Calculated outward shift of the neighbours and maximum shift of a host atom of carbon vacancies

The table below lists the outward shift of the neighbours and maximum shift of a host atom of 17 carbon vacancies, all calculated with GFN1-xTB in tblite 0.8.0.

| crystal | crystal structure | defect | mean outward shift of neighbours (Å) | max. shift of a host atom (Å) |
|---|---|---|---|---|
| Ge3C | R3m | C vacancy, cell of 27 atoms | -0.2 | 1.585 |
| Si3GeSnC3 | P3m1 | C vacancy (site 1 of 3), cell of 31 atoms | -0.2 | 1.237 |
| Si3Ge5C4 | Pm | C vacancy (site 4 of 4), cell of 23 atoms | -0.2 | 1.218 |
| Si3Ge2SnC2 | P3m1 | C vacancy (next to 3 Si and 1 Sn), cell of 31 atoms | -0.1 | 0.792 |
| Si7SnC8 | Cm | C vacancy (site 8 of 8), cell of 31 atoms | -0.1 | 0.624 |
| Si3Ge3SnC | Pmm2 | C vacancy, cell of 31 atoms | -0.1 | 0.549 |
| Si5SnC6 | P3m1 | C vacancy (site 4 of 6), cell of 47 atoms | -0.2 | 0.495 |
| Si6Ge5C | Pmm2 | C vacancy, cell of 47 atoms | 0.0 | 0.367 |
| Si6SnC | P-42m | C vacancy, cell of 31 atoms | -0.1 | 0.307 |
| GeC7 | P-43m | C vacancy (next to 4 C), cell of 31 atoms | 0.1 | 0.306 |
| SiC | P6_3mc | C vacancy (site 2 of 2), −0.75% biaxial strain in the (0001) plane, cell of 31 atoms | -0.1 | 0.166 |
| Ge7C | P-43m | C vacancy, cell of 31 atoms | 0.1 | 0.115 |
| Ti4CN3 | Cmmm | C vacancy, cell of 31 atoms | 0.0 | 0.062 |
| NbSi3C4 | P3m1 | C vacancy (site 1 of 4), cell of 31 atoms | 0.0 | 0.054 |
| Ti3CN2 | P2_1/m | C vacancy, cell of 23 atoms | 0.0 | 0.045 |
| Ti2CN | C2/m | C vacancy, cell of 31 atoms | 0.0 | 0.028 |
| V2C | CdI2 type | C vacancy, cell of 26 atoms | 0.0 | 0.026 |

In general, the outward shift of the neighbours is smaller where the maximum shift of a host atom is larger, with some exceptions. Not every pair follows this rule. With 0.306 Å against 0.054 Å, the C vacancy in GeC7 has a larger maximum shift of a host atom than the C vacancy in NbSi3C4, but its outward shift of the neighbours is larger: 0.1 Å compared with 0.0 Å.

The C vacancy in Ge7C also departs from the tendency. Its maximum shift of a host atom of 0.115 Å is larger than the 0.028 Å of the C vacancy in Ti2CN, yet its outward shift of the neighbours, 0.1 Å, is larger than that of the C vacancy in Ti2CN, which is 0.0 Å. Grouping the table shows a difference in maximum shift of a host atom: a mean of 0.771 Å for the 8 crystals that contain germanium, and 0.201 Å for the rest.